The minimum direct gaps of crystals that contain silicon

The values in the table come from PBE0@PBE calculations in GPAW 26.7.0 and give the minimum direct gaps of 19 crystals that contain silicon. For the structures, we rely on a prior relaxation with PBE. The column for mean atomic mass comes from the formula alone and not from the calculations.

| crystal | mean atomic mass (u) | minimum direct gap (eV) |
|---|---|---|
| Si3N4 (I-43d) | 20 | 6.383 |
| SnSiO4 (I4_1/a) | 35 | 4.236 |
| SiCO4 (F-43m) | 17 | 8.355 |
| SiGe5N8 (Pm) | 36 | 4.449 |
| BaSrCaMgSi2O8 (P3m1) | 34 | 7.231 |
| Si2GeN4 (I-42d) | 26 | 5.469 |
| Si7Sn (Pm) | 39 | 1.356 |
| Si3GeSn2N8 (Pm) | 36 | 3.864 |
| Si2SnCO8 (C2) | 26 | 5.535 |
| HfSi3O8 (Immm) | 33 | 6.367 |
| SiO2 (C222_1) | 20 | 8.061 |
| Si3Ge (Pmn2_1) | 39 | 1.575 |
| HfSi2GeO8 (I-4m2) | 36 | 3.621 |
| K4Na4SiGe3As8 (C2) | 55 | 2.142 |
| Si3SnO8 (Fmm2) | 28 | 6.026 |
| RuSi (P2_13) | 65 | 1.284 |
| Si6GeSn (P-42m) | 45 | 1.256 |
| SnSiO4 (Cmmm) | 35 | 4.449 |
| Si2CN4 (Aea2) | 18 | 6.546 |

Crystals with a larger minimum direct gap tend to have a lower mean atomic mass, though the relation is not strict. The tendency does not hold for BaSrCaMgSi2O8 and Si2GeN4. With 7.231 eV against 5.469 eV, BaSrCaMgSi2O8 has the larger minimum direct gap, yet its mean atomic mass is higher: 34 u against 26 u.